Films that contain zirconium: mean nearest-neighbour distance, density of states near the Fermi level, surface energy and work function

What follows is a table of 11 films that contain zirconium. The mean nearest-neighbour distance, density of states near the Fermi level, surface energy and work function in it were calculated at the PBEsol level with the unnamed code.

| crystal | crystal structure | film | mean nearest-neighbour distance (Å) | DOS within 0.2 eV of the Fermi level (states/eV per atom) | surface energy (J/m²) | work function (eV) |
|---|---|---|---|---|---|---|
| ZrPd7As2(100) | I4/mmm | 6.1 Å | 2.53 | 0.592 | 1.5 | 4.5 |
| LuZr(010) | Cm | 4.9 Å | 3.03 | 1.576 | 1.5 | 3.1 |
| ZrTiNbN3(010) | Imm2 | 4.4 Å | 2.14 | 0.490 | 1.5 | 2.7 |
| Zr3O2(10-11) | R-3c | 6.9 Å | 2.15 | 0.683 | 1.9 | 3.0 |
| ZrTiSi4(110) | F222 | 6.4 Å | 2.50 | 0.552 | 2.2 | 4.0 |
| ZrTaCu(100) | I4mm | 5.8 Å | 2.64 | 1.145 | 2.3 | 4.2 |
| ZrHfCo4Si4(010) | C2/m | 3.7 Å | 2.30 | 0.912 | 2.6 | 4.7 |
| ZrCoBC(100) | P4/nmm | 10.1 Å | 1.82 | 0.505 | 3.2 | 4.4 |
| ZrB2(10-11) | P6/mmm | 10.8 Å | 2.02 | 0.275 | 3.2 | 4.2 |
| ZrNb3C4(11-20) | R-3m | 6.4 Å | 2.12 | 0.415 | 3.4 | 3.9 |
| ZrHf4C5(110) | C2/m | 9.3 Å | 2.17 | 0.243 | 3.8 | 3.7 |

- In this set, LuZr(010) has the highest density of states near the Fermi level, 1.576 states/eV per atom, and ZrHf4C5(110) the lowest, 0.243 states/eV per atom.
- As a rough rule, crystals with a larger mean nearest-neighbour distance here also tend to have a higher density of states near the Fermi level, though not in every case.
- For ZrHf4C5(110) and ZrCoBC(100), the mean nearest-neighbour distance is 2.17 Å and 1.82 Å, and the density of states near the Fermi level is 0.243 states/eV per atom and 0.505 states/eV per atom. Here the crystal with the larger mean nearest-neighbour distance has the lower density of states near the Fermi level, against the tendency.
- Splitting the table helps here: 3 crystals contain carbon, with a mean density of states near the Fermi level of 0.388 states/eV per atom, while the others average 0.778 states/eV per atom.